### Table of density and mean nearest-neighbour distance: crystals of space group R3m

The density and mean nearest-neighbour distance below were calculated for 10 crystals of space group R3m with PBE+D3(BJ), using SIESTA. The column of mean atomic mass follows directly from each formula.

\begin{tabular}{lrrr}
\hline
crystal & density (g/cm³) & mean atomic mass (u) & mean nearest-neighbour distance (Å) \\
\hline
ZnCdO2 & 6.11 & 52 & 2.035 \\
GaAlAs2 & 4.40 & 62 & 2.470 \\
GaInAsP & 4.88 & 73 & 2.494 \\
GaIn3As2P2 & 4.97 & 78 & 2.524 \\
Ga2TeSe & 5.18 & 87 & 2.530 \\
GaIn3As4 & 5.35 & 89 & 2.593 \\
CuAgIBr & 5.40 & 95 & 2.571 \\
RbLuAsI & 5.78 & 116 & 3.035 \\
BiSbTeSe2 & 6.90 & 123 & 2.938 \\
LuTlPI & 7.39 & 134 & 2.872 \\
\hline
\end{tabular}

By and large, the crystals with the larger mean nearest-neighbour distance are also those with the higher mean atomic mass. RbLuAsI and LuTlPI break the pattern. The mean nearest-neighbour distance of RbLuAsI is larger (3.035 Å against 2.872 Å), but its mean atomic mass is lower (116 u against 134 u). Mean nearest-neighbour distance ranges from 2.035 Å for ZnCdO2 to 3.035 Å for RbLuAsI.